## Calculated band gaps of crystals of space group Cmmm

The 8 crystals of space group Cmmm in the table are listed with their band gaps. These were obtained from calculations with PW91 in ABINIT 10.8.3. The structures used here are those relaxed with PBE. The mean atomic mass requires no calculation beyond the formula. As a rule, PW91 underestimates band gaps relative to measurement.

| crystal | mean atomic mass (u) | band gap (eV) |
|---|---|---|
| HfTiO4 | 48 | 2.13 |
| HfGeO4 | 53 | 1.51 |
| TaInO4 | 60 | 2.45 |
| HfSnO4 | 60 | 2.10 |
| TiW | 116 | 0.00 |
| VW | 117 | 0.00 |
| WMo | 140 | 0.00 |
| TaW | 182 | 0.00 |

Averaged over the 4 crystals that contain oxygen, the band gap is 2.05 eV. Averaged over the others, it is 0.00 eV. The mean atomic mass tends to fall as the band gap rises. An exception: TaInO4, with a larger band gap than HfGeO4 (2.45 eV against 1.51 eV), has a mean atomic mass of 60 u, which is higher than the 53 u of HfGeO4.